Calculated substitution energy, change in volume per atom and distance to the site's neighbours for 6 selenium-doped crystals (r2SCAN, the unnamed code).

```
crystal  crystal structure                      defect  substitution energy (eV)  change in volume (%)  mean distance to neighbours (Å)
SnS                   Pnma  Se-doped, cell of 32 atoms                     0.137                  0.68                           2.7549
Nb3Te                Pm-3n  Se-doped, cell of 32 atoms                     0.177                 -0.96                           2.9052
LaBr3               P6_3/m  Se-doped, cell of 24 atoms                     2.337                  0.40                           3.4691
RuO2              P4_2/mnm  Se-doped, cell of 24 atoms                     4.010                  5.41                           2.2346
Zr3O                P6_322  Se-doped, cell of 24 atoms                     4.357                  4.99                           2.5688
NbN              NiAs type  Se-doped, cell of 36 atoms                     5.673                  3.84                           2.4114
```

Se-doped RuO2 has the largest change in volume per atom, at 5.41 %. Se-doped Nb3Te has the smallest, at -0.96 %. In crystals whose distance to the site's neighbours is larger, the change in volume per atom is mostly smaller. The trend fails for Se-doped LaBr3 and Se-doped Nb3Te. Although the distance to the site's neighbours of Se-doped LaBr3 is larger (3.4691 Å, against 2.9052 Å), its change in volume per atom is larger, at 0.40 % against -0.96 %.

All defects here are neutral, and their energies are for exchange of atoms with the pure elements.